Computed minimum optical phonon frequency, shear modulus, bulk modulus and maximum zone-centre phonon frequency without LO shift for crystals of space group Pm that contain silicon

This table collects PET-OMat-S results for the minimum optical phonon frequency, shear modulus, bulk modulus and maximum zone-centre phonon frequency without LO shift of 11 crystals of space group Pm that contain silicon. I performed the calculations with UPET.

```
crystal	min. optical phonon at Γ (cm⁻¹)	shear modulus (GPa)	bulk modulus (GPa)	max. phonon at Γ, no LO shift (cm⁻¹)
Co3PtSi2Sn2	72	53.0	134.15	384.39
ZrNiPt2Si4	62	32.3	142.15	389.11
Si3Sn5C4	62	51.9	85.72	868.85
Ti2V2NiSi3	122	80.5	160.02	441.45
Ti3CoSi3Ge	115	61.2	139.91	446.63
V2NiPtSi4	120	77.4	157.18	424.69
Si3Pb5C4	30	14.4	35.65	1670.65
Nb3Ru3Si2GeSn	81	54.8	157.09	432.78
Ni2Pd2Si3Sn	92	46.2	132.24	362.64
NbNi2PtSi4	82	48.6	158.10	408.31
HfV3Si4	143	89.5	165.36	464.52
```

HfV3Si4 shows the highest minimum optical phonon frequency in the table, 143 cm⁻¹, while Si3Pb5C4 shows the lowest, 30 cm⁻¹. In general, the minimum optical phonon frequency is higher where the shear modulus is higher, although the trend is not strict. An exception: Co3PtSi2Sn2 has a higher shear modulus than Ni2Pd2Si3Sn (53.0 GPa against 46.2 GPa), yet its minimum optical phonon frequency of 72 cm⁻¹ is lower than the 92 cm⁻¹ of Ni2Pd2Si3Sn.